## Computed mean nearest-neighbour distance, density and density of states near the Fermi level for a set of crystals that contain titanium

For 14 crystals that contain titanium I computed the mean nearest-neighbour distance, density and density of states near the Fermi level with WC in SIESTA. The table gives the results. The mean atomic mass requires no calculation beyond the formula itself.

```
crystal	mean nearest-neighbour distance (Å)	density (g/cm³)	mean atomic mass (u)	DOS within 0.2 eV of the Fermi level (states/eV per atom)
TiTaMoSi6 (P2)	2.54	6.56	55	0.33
Ti2SnC (P6_3/mmc)	2.33	6.39	57	0.46
HfTiWN3 (P3m1)	2.16	12.12	75	0.46
Ti2CuMo (P4/mmm)	2.67	7.15	64	0.98
TiAg (P4/nmm)	2.82	7.77	78	0.47
Ti2NiMo (P4/mmm)	2.65	7.24	63	0.93
TiIn (P4/mmm)	2.97	7.22	81	0.84
TiPtSi2 (P2_1/m)	2.48	8.00	75	0.33
TiS (NiAs type)	2.46	4.58	40	0.59
TiVGe2 (Pmm2)	2.64	6.75	61	0.64
TiMo4 (Fmmm)	2.70	9.23	86	0.81
Ti2Pt (antifluorite)	2.62	8.70	97	1.02
HfTiCN (P3m1)	2.19	9.61	63	0.40
Ti2Al3Co (P4mm)	2.61	4.48	39	0.83
```

HfTiWN3 has the highest density in the table (12.12 g/cm³), and Ti2Al3Co has the lowest density (4.48 g/cm³). As a tendency, I see a higher mean atomic mass in the crystals whose density is higher. This does not hold for HfTiCN and TiIn. With 9.61 g/cm³ against 7.22 g/cm³, HfTiCN has the higher density, yet its mean atomic mass is lower: 63 u against 81 u. Since density is the mean atomic mass divided by the volume per atom, TiIn can be less dense than HfTiCN despite its heavier atoms. Each atom takes up 18.7 Å³, against 10.9 Å³.